In this example, SevenNet 0.13.0 and SevenNet-l3i5 were used to calculate the minimum optical phonon frequency, elastic constant C13, elastic constant C12 and transverse speed of sound for 9 crystals that contain carbon, and the results are collected in the table below.

```
crystal            min. optical phonon at Γ (cm⁻¹)  C13 (GPa)  C12 (GPa)  transverse speed of sound (km/s)
HfVCN (P3m1)                                180.50     194.84     214.46                               3.4
Nb8C5 (R-3m)                                148.29     135.13     112.04                               3.4
TaVC2 (P4/mmm)                              113.05     161.30     256.80                               3.9
Si7GeC8 (P3m1)                               81.72      87.27     150.07                               5.9
Nb2WCN2 (P-6m2)                              61.86     163.82     228.38                               2.7
V2SnC (P6_3/mmc)                             57.19     121.46     130.34                               2.6
NbWSi3C5 (P3m1)                              48.80     123.08     115.34                               3.1
Hf3W3Si2C4 (P3m1)                            46.56     179.69     180.61                               2.5
In2CO (R-3m)                               -101.47      58.90      87.66                               2.1
```

One trend stands out: when the transverse speed of sound is higher, the minimum optical phonon frequency is in most cases higher too. Exceptions do occur, such as Si7GeC8 compared with HfVCN. With 5.9 km/s against 3.4 km/s, Si7GeC8 has the higher transverse speed of sound, but its minimum optical phonon frequency (81.72 cm⁻¹) is lower than that of HfVCN (180.50 cm⁻¹). The 3 crystals that contain vanadium have a mean minimum optical phonon frequency of 116.91 cm⁻¹. For the others, the mean is 47.63 cm⁻¹. The highest minimum optical phonon frequency belongs to HfVCN, at 180.50 cm⁻¹. At the other end sits In2CO, whose minimum optical phonon frequency of -101.47 cm⁻¹ is the lowest in the table. Look for negative numbers in the table of phonon frequencies. Each one marks an imaginary frequency, and an imaginary frequency means the structure is not stable in this form.